## Calculated density and lattice parameter a for crystals of space group P4/mmm that contain cobalt

The following table covers 11 crystals of space group P4/mmm that contain cobalt and gives their density and lattice parameter a as calculated with PET-MAD-S 1.6 in UPET. The calculations do not produce the mean atomic mass. The formula determines it.

| crystal | density (g/cm³) | mean atomic mass (u) | a (Å) |
|---|---|---|---|
| Zn2CoAg | 9.20 | 74.39 | 2.826 |
| AlGaCo2 | 7.84 | 53.64 | 2.835 |
| Al5CoNi4 | 6.11 | 42.86 | 2.857 |
| Al3CoNi2 | 6.15 | 42.88 | 2.858 |
| CoRuSi2 | 7.87 | 54.04 | 2.882 |
| Hf2MnCo | 12.70 | 117.71 | 3.152 |
| NbCo6W | 11.38 | 78.79 | 3.584 |
| SrZrCo2O6 | 6.46 | 39.27 | 3.670 |
| TaCo2Ir | 15.82 | 122.76 | 3.735 |
| CoNiSi4 | 5.03 | 38.33 | 3.777 |
| YGa5Co | 6.95 | 70.92 | 4.193 |

At 15.82 g/cm³, the density of TaCo2Ir is the highest in the set. CoNiSi4 has the lowest, 5.03 g/cm³. Crystals with a higher density mostly have a higher mean atomic mass as well. One exception is AlGaCo2 compared with YGa5Co. Its density is higher (7.84 g/cm³ against 6.95 g/cm³), while its mean atomic mass is lower (53.64 u against 70.92 u). Although YGa5Co has heavier atoms than AlGaCo2, it has the lower density. The volume per atom explains this fully: 16.945 Å³ for YGa5Co against 11.354 Å³ for AlGaCo2. Density equals mean atomic mass over volume per atom, so the larger volume outweighs the heavier atoms. The mean density is 5.76 g/cm³ over the 3 crystals that contain nickel and 9.78 g/cm³ over the others.